**A table of Young's modulus and longitudinal speed of sound for crystals of four elements**

Listed in the table are the Young's modulus and longitudinal speed of sound of 11 crystals of four elements, computed with PBE using the unnamed code.

\begin{tabular}{lrrr}
\hline
crystal & structure & Young's modulus (GPa) & longitudinal speed of sound (km/s) \\
\hline
MgAu2SiS4 & Pmn2\_1 & 19 & 2.090 \\
K2Li2GeSe4 & Fddd & 26 & 3.353 \\
GaIn2As2P & P3m1 & 76 & 4.345 \\
NbAlPb2O6 & Amm2 & 114 & 4.933 \\
Ti2CdGeO6 & R3 & 84 & 5.465 \\
CrAl3Cd2S8 & R-3m & 90 & 5.842 \\
BaSrHf2O6 & Fm-3m & 243 & 6.107 \\
ZrHfGe2O8 & I-4 & 229 & 6.774 \\
Al8Fe4CoNi3 & Pm-3m & 269 & 7.240 \\
YSc3InN5 & R3m & 290 & 7.870 \\
Mg2TiSiO6 & R3 & 241 & 8.942 \\
\hline
\end{tabular}

As a rule, though not without exceptions, the crystals whose Young's modulus is higher also have a higher longitudinal speed of sound. Al8Fe4CoNi3 and Mg2TiSiO6 are an example that does not fit. Although the Young's modulus of Al8Fe4CoNi3 is higher (269 GPa, versus 241 GPa for Mg2TiSiO6), its longitudinal speed of sound is lower (7.240 km/s, versus 8.942 km/s). YSc3InN5 stands out with the highest Young's modulus in the table (290 GPa), while the lowest Young's modulus belongs to MgAu2SiS4 (19 GPa). In Young's modulus, BaSrHf2O6 and Mg2TiSiO6 hardly differ (243 GPa and 241 GPa). In longitudinal speed of sound, on the other hand, they are clearly different (6.107 km/s and 8.942 km/s).